None of the numbers in this table were measured. They are the densities of states near the Fermi level of 13 crystals of four elements, computed with PBEsol in CP2K 2026.2. The crystal structures used here had been relaxed beforehand with a different method, PBE+D3(BJ). The mean atomic mass in the table is not a result of the calculations. It follows directly from the chemical formula.

```
crystal     structure  mean atomic mass (u)  DOS within 0.2 eV of the Fermi level (states/eV per atom)
TaWSe2S2           Pm                 97.81                                                      0.456
TaNbSeS3         P3m1                 74.83                                                      0.827
ReMoSe3S         P3m1                 91.86                                                      0.554
ReSnSe2S2       P-6m2                 87.83                                                      0.486
NbAsTe2Se2      P-6m2                 96.83                                                      0.700
VGaSe2S2         P2/m                 57.12                                                      0.519
VGaSe2S2           Pm                 57.12                                                      0.491
NbWMoS6            Cm                 62.78                                                      0.331
ZrMoTeS3         P3m1                 68.49                                                      0.620
TaNbSe3S         P3m1                 90.47                                                      0.846
MoSnTeS3         P3m1                 73.07                                                      0.412
TaSnSe2S2       P-6m2                 86.95                                                      0.416
NbSbI4Cl4        Pmmm                 86.41                                                      0.295
```

The density of states near the Fermi level ranges from 0.295 states/eV per atom for NbSbI4Cl4 up to 0.846 states/eV per atom for TaNbSe3S. Among these crystals, no consistent link between the mean atomic mass and the density of states near the Fermi level stands out. Although TaWSe2S2 and NbAsTe2Se2 share almost the same mean atomic mass, 97.81 u and 96.83 u, the density of states near the Fermi level of TaWSe2S2 is 0.456 states/eV per atom and that of NbAsTe2Se2 is 0.700 states/eV per atom.